In this exercise we work with 8 crystals that contain sulfur, whose band gaps were computed at the r2SCAN level in VASP. Structural relaxation was not part of these runs: it had been done before with PBEsol. Mean atomic masses need no calculation of this kind, since they follow from the formula.

\begin{tabular}{lrr}
\hline
crystal & mean atomic mass (u) & band gap (eV) \\
\hline
In2TeS (P4/mmm) & 97 & 0.000 \\
ZnCd2S3 (I-4m2) & 64 & 1.832 \\
ZnReS4 (P2/m) & 63 & 0.000 \\
YCuSO (R3m) & 50 & 1.295 \\
PtSn3S8 (R-3m) & 67 & 1.169 \\
InAsS2 (P-6m2) & 63 & 0.000 \\
Ta2S5 (Pmmn) & 75 & 0.991 \\
TaNbS5 (I4mm) & 62 & 0.000 \\
\hline
\end{tabular}

Within this table, band gap and mean atomic mass show no clear relation.